The table below lists the substitution energy and distance to the site's neighbours of 12 antimony-doped crystals, all calculated with PBEsol in CP2K 2026.2.

\begin{tabular}{lrrrr}
\hline
crystal & crystal structure & defect & substitution energy (eV) & mean distance to neighbours (Å) \\
\hline
Hf2Sn2TeS7 & Cm & Sb-doped, cell of 24 atoms & 4.131 & 2.6500 \\
Cd3Hg3Te4Se2 & Cm & Sb-doped, cell of 24 atoms & 1.496 & 2.7649 \\
Pt3SiGe & Cmcm & Sb-doped, cell of 30 atoms & 0.983 & 2.6906 \\
Si7Ge & P-42m & Sb-doped, −2.25\% biaxial strain in the (001) plane, cell of 32 atoms & 0.976 & 2.5628 \\
Si2Ge3Sn & P3m1 & Sb-doped, cell of 24 atoms & 0.773 & 2.6567 \\
TiPdGe & P-62m & Sb-doped, cell of 27 atoms & 0.764 & 2.7049 \\
Ge3Sn & R3m & Sb-doped, +0.5\% biaxial strain in the (0001) plane, cell of 28 atoms & 0.580 & 2.7195 \\
SiGe2Sn & R3m & Sb-doped, cell of 28 atoms & 0.471 & 2.6774 \\
AgSnSe2 & R-3m & Sb-doped, cell of 28 atoms & 0.427 & 2.8962 \\
LaSn3 & Cu3Au type & Sb-doped, cell of 32 atoms & -0.024 & 3.4147 \\
Se & C2 & Sb-doped, +2\% biaxial strain in the (11-20) plane, cell of 24 atoms & -0.080 & 2.7269 \\
Ba4Bi3 & I-43d & Sb-doped, cell of 28 atoms & -0.213 & 3.6547 \\
\hline
\end{tabular}

In general, the substitution energy goes down as the distance to the site's neighbours goes up, although not in every case. Sb-doped Cd3Hg3Te4Se2 and Sb-doped SiGe2Sn depart from this pattern. The distance to the site's neighbours is larger for Sb-doped Cd3Hg3Te4Se2 (2.7649 Å) than for Sb-doped SiGe2Sn (2.6774 Å), yet the substitution energy of Sb-doped Cd3Hg3Te4Se2, at 1.496 eV, is higher than the 0.471 eV found for Sb-doped SiGe2Sn. For the 6 crystals in the table that contain germanium, the mean distance to the site's neighbours comes to 2.6686 Å. For all the others it is 3.0179 Å.